**Results for crystals of space group Imm2 that contain antimony: lattice parameter a and density**

We ran r2SCAN+rVV10 calculations in VASP for 6 crystals of space group Imm2 that contain antimony, and the table gives their lattice parameter a and density. The mean atomic mass needs no calculation, since the formula already fixes it.

| crystal | mean atomic mass (u) | a (Å) | density (g/cm³) |
|---|---|---|---|
| Ga2InSbN2 | 67.3 | 3.231 | 6.606 |
| Ga2InSbP2 | 73.0 | 4.064 | 4.991 |
| Ga3Sb2P | 80.6 | 4.161 | 5.267 |
| Al2GaSb3 | 81.5 | 4.353 | 4.654 |
| Ga2InSbAs2 | 87.6 | 4.184 | 5.544 |
| AlIn2SbAs2 | 88.0 | 4.298 | 5.152 |

In most pairs, the crystal with the higher mean atomic mass also has the larger lattice parameter a. Ga2InSbAs2 and Al2GaSb3 go against this. The mean atomic mass is 87.6 u for Ga2InSbAs2 and 81.5 u for Al2GaSb3, while the lattice parameter a is 4.184 Å for Ga2InSbAs2 and 4.353 Å for Al2GaSb3, so Ga2InSbAs2 has the smaller lattice parameter a despite its higher mean atomic mass. Replacing one element by its heavier group neighbours, as in Ga2InSbN2 3.231 Å, Ga2InSbP2 4.064 Å, Ga2InSbAs2 4.184 Å, increases the lattice parameter a each time. No crystal here exceeds the lattice parameter a of Al2GaSb3, which is 4.353 Å, and none falls below that of Ga2InSbN2, which is 3.231 Å.